Screening crystals of space group I4/mmm by elastic constant C12, lattice parameter c and formation energy

Here we give the elastic constant C12, lattice parameter c and formation energy for 8 crystals of space group I4/mmm. These are calculated values, obtained with PET-MAD-S 1.6+D3(BJ) in UPET.

```
crystal      C12 (GPa)  c (Å)  formation energy (eV/atom)
Ca4CBr4          21.74  16.70                     -1.6425
Ca4CI4           26.17  18.31                     -1.2985
Sc4AlN5          69.68  21.82                     -2.0894
Sc4GaN5          69.64  22.01                     -1.8782
YSc4N5           85.28  22.73                     -2.2137
CsRb4Ca2As3      16.45  24.88                     -0.7445
Cs5Ca2As3        16.81  26.00                     -0.7364
Cs4RbCa2As3      15.47  26.03                     -0.7319
```

Sorting the table by formation energy shows the elastic constant C12 mostly decreasing as the formation energy increases. The rule does not hold for every pair. Although Ca4CI4 has the higher formation energy (-1.2985 eV/atom, compared with -1.6425 eV/atom for Ca4CBr4), its elastic constant C12 of 26.17 GPa is higher than the 21.74 GPa of Ca4CBr4. The highest elastic constant C12 in the table, 85.28 GPa, is found for YSc4N5. At the other end, Cs4RbCa2As3 has the lowest elastic constant C12, 15.47 GPa.